The table lists the maximum atomic spin moments of 11 crystals that contain ruthenium, calculated with LDA in Quantum ESPRESSO. All structures were first relaxed with PBE, a method other than the one used here. Unlike the other columns, the mean atomic mass was not calculated but taken from the formula.

```
crystal	mean atomic mass (u)	max. spin moment of an atom (μB)
TiRuGe2O8 (Imm2)	35	0.795
TiRuO4 (Cmmm)	35	0.531
TiRu2GeO8 (Immm)	38	0.412
Sr2YRuO6 (R-3)	46	1.462
Sr2NbRuO6 (I4/m)	47	0.468
CaTiRuPbO6 (I-4)	49	0.001
Sr2LaRuO6 (R-3)	51	1.509
SrRu2PbO6 (I-42m)	59	0.657
RuWCN (Pmm2)	78	0.000
Tl3RuF6 (Fm-3m)	83	0.624
MnCoPtRu (P4mm)	103	3.120
```

The data give no clear sign that the mean atomic mass depends on the maximum atomic spin moment. The calculations say nothing about whether each of these crystals can be made. Several exist only on paper.